### Density and mean nearest-neighbour distance computed for a set of crystals that contain copper

This table gives computed density and mean nearest-neighbour distance for 10 crystals that contain copper. The calculations used N12 as implemented in VASP 6.6.1. The mean atomic mass is not a computed result. It follows directly from the chemical formula.

```
crystal	structure	density (g/cm³)	mean nearest-neighbour distance (Å)	mean atomic mass (u)
CuInS2	I-42d	4.8	2.34	61
Ni3CuSn2	P6/mmm	8.4	2.55	80
ZnCu2GeS4	I-42m	4.5	2.26	49
InCuPd2	I4/mmm	10.7	2.73	98
Al4Ni5Cu	P4/mmm	6.8	2.45	46
InCuSeS	I2_12_12_1	5.3	2.38	72
NiCuPdSn	Pmmm	10.2	2.65	87
InCuSe2	P3m1	5.7	2.47	84
Al4CuIr5	P4/mmm	14.2	2.55	113
NaCu2SbS4	I-42m	3.9	2.37	50
```

We observe a positive trend between the density and the mean nearest-neighbour distance. Exceptions may occur. An exception appears for Al4CuIr5 and NiCuPdSn. Their densities are 14.2 g/cm³ and 10.2 g/cm³, so the density of Al4CuIr5 is higher. Their mean nearest-neighbour distances are 2.55 Å and 2.65 Å, so the mean nearest-neighbour distance of Al4CuIr5 is smaller. The density reaches its maximum of 14.2 g/cm³ for Al4CuIr5. Its minimum, 3.9 g/cm³, belongs to NaCu2SbS4.